We look at 11 crystals that contain scandium in this table. The Poisson's ratio, maximum zone-centre phonon frequency without LO shift and Young's modulus were calculated with MACE-MPA-0, using MACE 0.3.16. The mean atomic mass is not a calculated result. It follows from the formula.

| crystal | Poisson's ratio | max. phonon at Γ, no LO shift (cm⁻¹) | Young's modulus (GPa) | mean atomic mass (u) |
|---|---|---|---|---|
| La2YScO6 (P-3m1) | 0.4074 | 539 | 60.1 | 51 |
| Sc2PbB2O7 (R32) | 0.3895 | 1161 | 47.2 | 36 |
| ScTaO4 (I-4m2) | 0.3488 | 643 | 149.8 | 48 |
| LiScO2 (P-6m2) | 0.3251 | 460 | 115.0 | 21 |
| ScAl2InN4 (I-4) | 0.3104 | 659 | 176.9 | 34 |
| Sc5Al3N8 (P-6m2) | 0.3086 | 637 | 194.9 | 26 |
| ScTaO4 (Pbcn) | 0.2723 | 823 | 264.5 | 48 |
| YScIn2N4 (R-3m) | 0.2650 | 491 | 191.2 | 52 |
| Sc2Al4FeGe2 (I4/mmm) | 0.2591 | 364 | 140.9 | 44 |
| Sc5Ga2N7 (R-3m) | 0.2509 | 626 | 303.3 | 33 |
| Sc4Al3N7 (R3m) | 0.2355 | 693 | 348.7 | 26 |

The highest Poisson's ratio belongs to La2YScO6 (0.4074). The lowest Poisson's ratio belongs to Sc4Al3N7 (0.2355). In most cases a higher Poisson's ratio goes with a lower Young's modulus. The tendency does not always hold. For Sc5Al3N8 the Poisson's ratio is 0.3086, for Sc2Al4FeGe2 it is 0.2591. The Young's modulus of Sc5Al3N8 is 194.9 GPa, which is higher than the 140.9 GPa of Sc2Al4FeGe2. The 5 crystals that contain oxygen have a mean Poisson's ratio of 0.3486. For the others the mean is 0.2716.